## Crystals that contain magnesium: band gaps

Calculated band gaps of 16 crystals that contain magnesium. Method HSE06, program VASP. Prior structure relaxation: PBEsol. The mean atomic mass is not calculated but taken from the formula.

| crystal | mean atomic mass (u) | band gap (eV) |
|---|---|---|
| MgAs2O6 (C2/m) | 30 | 4.1 |
| MgZnO2 (P-6m2) | 30 | 3.0 |
| MgNb2O6 (P4_2/mnm) | 34 | 3.6 |
| Mg2Ge2N3Cl3 (R3) | 34 | 3.1 |
| Mg5ZnSeS5 (P2) | 36 | 4.1 |
| MgZn3O4 (P3m1) | 36 | 2.9 |
| Mg4Se3S (P-43m) | 46 | 3.7 |
| MgZnCd2O4 (P-4m2) | 47 | 1.9 |
| Na2Mg2SbAs (Pmma) | 49 | 1.7 |
| MgCuAs (P4/nmm) | 54 | 0.0 |
| MgZn3Se2S2 (Cmm2) | 55 | 3.0 |
| Mg3Zn3Se5S (P3m1) | 58 | 2.9 |
| Mg2HgTeSeS (Pm) | 81 | 1.4 |
| MgTe2 (Pa-3) | 93 | 1.8 |
| MgCdTe2 (I-42d) | 98 | 2.4 |
| MgZnHgTe3 (P3m1) | 112 | 1.2 |

Crystals with a higher mean atomic mass mostly have a smaller band gap. An exception is MgCdTe2: its mean atomic mass is higher than that of MgCuAs (98 u against 54 u), yet its band gap is larger (2.4 eV against 0.0 eV). Likewise, Mg5ZnSeS5 has a higher mean atomic mass than MgZnO2 (36 u against 30 u) but a larger band gap (4.1 eV against 3.0 eV). Despite close mean atomic mass values of 54 u and 55 u, MgCuAs and MgZn3Se2S2 differ clearly in band gap: 0.0 eV and 3.0 eV.